**Calculated electron affinity, ionisation energy and band gap for films that contain calcium**

The electron affinity, ionisation energy and band gap shown here were calculated for 7 films that contain calcium with the unnamed code at the HISS level. The geometries come from a prior relaxation with HSE06.

\begin{tabular}{lrrrrr}
\hline
crystal & crystal structure & film & electron affinity (eV) & ionisation energy (eV) & band gap (eV) \\
\hline
CaO2(010) & C2/c & 5.3 Å & 1.06 & 4.42 & 3.364 \\
SrCa4O5(010) & C2/m & 6.8 Å & 1.01 & 4.86 & 3.852 \\
Ca2PN3(001) & Cmce & 11.2 Å & 1.18 & 5.11 & 3.931 \\
Ca2Ge3O8(110) & C2/m & 5.1 Å & 2.96 & 8.74 & 5.784 \\
CaMoO4(101) & I4\_1/a & 4.7 Å & 2.12 & 8.97 & 6.847 \\
CaWO4(101) & I4\_1/a & 4.7 Å & 1.60 & 9.01 & 7.414 \\
CaF2(311) & fluorite & 16.3 Å & 1.10 & 9.68 & 8.578 \\
\hline
\end{tabular}

At 8.578 eV, the band gap of CaF2(311) is the largest in the table. At 3.364 eV, that of CaO2(010) is the smallest. There is no exception here: the order of the crystals by band gap matches their order by ionisation energy.